**Shear modulus and effective hole mass computed for crystals that contain yttrium**

The table lists the shear modulus and effective hole mass of 12 crystals that contain yttrium, as calculated with PBE in the unnamed code.

| crystal | shear modulus (GPa) | hole mass (mₑ) |
|---|---|---|
| Y2ScAlN4 (I4/mmm) | 126.90 | 0.4 |
| Y6AlN7 (C2/m) | 104.58 | 0.4 |
| YSc4GaN6 (C2) | 118.57 | 0.4 |
| LuYSe2F2 (R-3m) | 30.80 | 0.4 |
| YSc2InN4 (R3m) | 107.73 | 0.4 |
| YAl2N3 (P-3m1) | 115.03 | 0.4 |
| YAlInN3 (P-3m1) | 82.28 | 0.7 |
| YGa2N3 (P-3m1) | 71.96 | 0.7 |
| YTaPb2O6 (Amm2) | 16.69 | 0.8 |
| Y3ZnTlP4 (P-43m) | 9.41 | 0.8 |
| YGaN2 (P-4m2) | 35.34 | 1.5 |
| LuYTa2O8 (P2) | 50.59 | 3.1 |

A shear modulus of 126.90 GPa is calculated for Y2ScAlN4, the highest value in the table. The lowest, 9.41 GPa, belongs to Y3ZnTlP4. A tendency is seen for the effective hole mass to be smaller in crystals whose shear modulus is higher. YAlInN3 does not follow this tendency. Compared with LuYSe2F2, it has the higher shear modulus (82.28 GPa against 30.80 GPa), but the larger effective hole mass (0.7 mₑ against 0.4 mₑ). The mean shear modulus is 95.30 GPa for the 8 crystals that contain nitrogen and 26.87 GPa for all others in the table. Some of these crystals are hypothetical, and calculations of this kind do not show whether all of them can be made.